# Films with (10-10) faces: band gap and electron affinity

We calculated the band gap and electron affinity for 8 films with (10-10) faces using PBEsol in GPAW 26.7.0, and the results are gathered in the table. Structures were relaxed with r2SCAN first, and the properties were then calculated on those fixed structures with a different method.

```
crystal           crystal structure              film  band gap (eV)  electron affinity (eV)
SiC(10-10)                   P6_3mc  10.7 Å, H-capped            2.5                     2.3
BN(10-10)                  wurtzite             8.8 Å            3.7                     2.6
CsCdBr3(10-10)             P6_3/mmc            13.2 Å            3.0                     2.8
ZnSe(10-10)                wurtzite             3.5 Å            2.5                     3.2
MgCd5SeS5(10-10)               P31m            12.4 Å            1.8                     4.4
Cd3TeSe2(10-10)              P6_3mc            11.4 Å            0.9                     4.5
HgSe(10-10)                  P3_121             9.8 Å            1.2                     4.6
KAlMo2O8(10-10)               P-3m1             9.7 Å            0.5                     5.9
```

Of all entries, BN(10-10) has the largest band gap (3.7 eV) and KAlMo2O8(10-10) has the smallest band gap (0.5 eV). Crystals with a larger electron affinity tend to have a smaller band gap, though the trend has exceptions. The trend does not hold for CsCdBr3(10-10) compared with SiC(10-10). Although CsCdBr3(10-10) has the larger electron affinity, 2.8 eV against 2.3 eV, its band gap of 3.0 eV is larger than the 2.5 eV of SiC(10-10).